## Volume per atom, lattice parameter c and band gap, calculated for crystals of space group Pnnm

Using optB88-vdW in SIESTA 5.4.2, the volume per atom, lattice parameter c and band gap were calculated for 6 crystals of space group Pnnm, and the results are tabulated below.

```
crystal,volume per atom (Å³),c (Å),band gap (eV)
CaCl2,27.7,4.16,5.363
LaAuO2,17.2,3.85,2.383
Ag2B,15.4,3.71,0.000
OsSb2,22.8,3.30,0.379
Pt2B,13.4,3.29,0.000
Rh2B,12.3,3.17,0.000
```

Where the lattice parameter c is larger, the volume per atom is mostly larger too. For LaAuO2 and OsSb2 the order is different: LaAuO2 has the larger lattice parameter c (3.85 Å versus 3.30 Å), while its volume per atom (17.2 Å³) is smaller than that of OsSb2 (22.8 Å³). CaCl2 has the largest lattice parameter c (4.16 Å), while Rh2B has the smallest lattice parameter c (3.17 Å).